This entry holds the band gap and effective electron mass of 11 crystals that contain indium, as calculated with RPBE in SIESTA 5.4.2. The crystal structures had been relaxed with PBEsol before these calculations. The mean atomic mass is fixed by the formula and is not an output of the calculations.

```
crystal     structure  mean atomic mass (u)  band gap (eV)  electron mass (mₑ)
AlInCu2O4       P-3m1                  41.6           0.78               0.509
AlIn2Cu3O6       C2/m                  45.3           0.71               0.478
Al5InN6          P3m1                  27.8           1.63               0.409
Al3InO6            Cm                  29.2           3.25               0.350
Y3Sc2InN6          Cm                  46.3           0.70               0.338
YSc2InN4        I-4m2                  43.7           0.77               0.295
Sc5InN6          C2/m                  35.3           0.42               0.273
AlGa4InP6          R3                  50.5           1.50               0.167
Al5In2As7       I-4m2                  63.5           1.39               0.130
AlGa2InS6          R3                  47.4           1.26               0.116
AlGaIn4N6        P3m1                  53.3           0.36               0.072
```

The effective electron mass is largest for AlInCu2O4, with 0.509 mₑ, and smallest for AlGaIn4N6, with 0.072 mₑ. Crystals with a larger effective electron mass tend to have a lower mean atomic mass, though not in every case. For AlIn2Cu3O6 and Sc5InN6 the order is different: AlIn2Cu3O6 has the larger effective electron mass (0.478 mₑ versus 0.273 mₑ), while its mean atomic mass (45.3 u) is higher than that of Sc5InN6 (35.3 u). Among the 3 crystals that contain gallium, the mean effective electron mass is 0.118 mₑ, compared with 0.348 mₑ for the remaining ones.